Calculated formation energy, density and mean nearest-neighbour distance for crystals of space group P-6m2

We calculate the formation energy, density and mean nearest-neighbour distance of 9 crystals of space group P-6m2 with PBE+D3(BJ), running GPAW, and collect the results in this table. Unlike the other columns, the mean atomic mass follows from the formula rather than from the calculations.

```
crystal,mean atomic mass (u),formation energy (eV/atom),density (g/cm³),mean nearest-neighbour distance (Å)
TaAlO4,45.3,-1.972,6.7,2.018
VW2MoS8,64.3,-0.986,6.2,2.390
NbReMo2S8,60.6,-0.899,5.7,2.412
Ti2NbWS8,52.4,-1.165,4.8,2.429
TaNb3S8,59.7,-1.182,5.3,2.466
VWTe2S2,92.4,-0.559,7.6,2.546
VInP2Cl2,49.8,-0.444,3.8,2.551
HfWSe4,113.0,-0.793,8.6,2.606
VInP2I2,80.3,-0.287,5.3,2.674
```

A higher formation energy generally goes with a larger mean nearest-neighbour distance in this table. VW2MoS8 breaks the pattern relative to TaNb3S8. Its formation energy is higher (−0.986 eV/atom against −1.182 eV/atom), while its mean nearest-neighbour distance is smaller (2.390 Å against 2.466 Å).